Listed below are 11 point defects in crystals that contain oxygen together with their maximum gap near the Fermi level and maximum atomic spin moment. These quantities were computed with r2SCAN+rVV10, and the calculations were run in the unnamed plane-wave code. The atomic positions and cell shapes were taken from earlier relaxations carried out with r2SCAN.

```
crystal    crystal structure                                      defect  max. gap near the Fermi level (eV)  max. spin moment of an atom (μB)
LaYNb2O8                  C2                                      10% Zr                                 4.0                             0.238
ZrO2                  Pca2_1                   Y-doped, cell of 24 atoms                                 3.9                             0.413
MgZnO2                  P3m1  Zn vacancy (site 3 of 3), cell of 47 atoms                                 3.1                             0.276
GeBi2O5               Cmc2_1            F interstitial, cell of 33 atoms                                 2.6                             0.256
ScInSi2O7                 C2                Si vacancy, cell of 32 atoms                                 2.6                             0.999
SiGe3O8                 C2/m  Ge vacancy (site 1 of 2), cell of 47 atoms                                 2.5                             0.623
MgO                 wurtzite                                     6.25% N                                 2.0                             0.615
SrSnO3                  Imma                   V-doped, cell of 30 atoms                                 1.5                             0.856
K2NbSbO6                Pmm2                Sb vacancy, cell of 39 atoms                                 1.5                             0.726
Mg2ZnO3                 P2/m                  Au-doped, cell of 48 atoms                                 1.1                             0.447
BiFeO3                   R3c                   P-doped, cell of 30 atoms                                 0.2                             3.748
```

In general, the maximum atomic spin moment tends to be smaller where the maximum gap near the Fermi level is larger. A counterexample is provided by the Si vacancy in ScInSi2O7 and Au-doped Mg2ZnO3. With a maximum gap near the Fermi level of 2.6 eV, the Si vacancy in ScInSi2O7 exceeds the 1.1 eV of Au-doped Mg2ZnO3 in this respect, yet its maximum atomic spin moment is larger: 0.999 μB, as opposed to 0.447 μB for Au-doped Mg2ZnO3.